Results for sheets that contain tin, mean nearest-neighbour distance, energy above the bulk, effective electron mass and layer spacing

For 7 sheets that contain tin I computed the mean nearest-neighbour distance, energy above the bulk, effective electron mass and layer spacing with rVV10 in the unnamed plane-wave code, and the results are collected in the table below.

| crystal | mean nearest-neighbour distance (Å) | energy above the bulk (J/m²) | electron mass (mₑ) | layer spacing (Å) |
|---|---|---|---|---|
| MgGeSn2O4 | 2.0628 | 0.5 | 0.5 | 4.7705 |
| FeSn2C6N6 | 1.3661 | 0.6 | 3.6 | 5.4533 |
| SnPb5O6 | 2.3011 | 0.5 | 0.5 | 5.0833 |
| Sn2O3 | 2.1125 | 0.5 | 0.5 | 6.4936 |
| SnS2 | 2.6214 | 0.4 | 0.4 | 5.8521 |
| PtSn2Se3S3 | 2.5702 | 0.4 | 1.1 | 5.7927 |
| SnBiSbTe4 | 3.1368 | 0.4 | 0.1 | 14.1109 |

The effective electron mass spans from 0.1 mₑ for SnBiSbTe4 up to 3.6 mₑ for FeSn2C6N6. On the whole, a larger mean nearest-neighbour distance goes along with a smaller effective electron mass in this set. One pair that goes against the trend is PtSn2Se3S3 and MgGeSn2O4. The mean nearest-neighbour distance is 2.5702 Å for PtSn2Se3S3 and 2.0628 Å for MgGeSn2O4, while the effective electron mass is 1.1 mₑ and 0.5 mₑ, so the effective electron mass of PtSn2Se3S3 is larger despite its larger mean nearest-neighbour distance.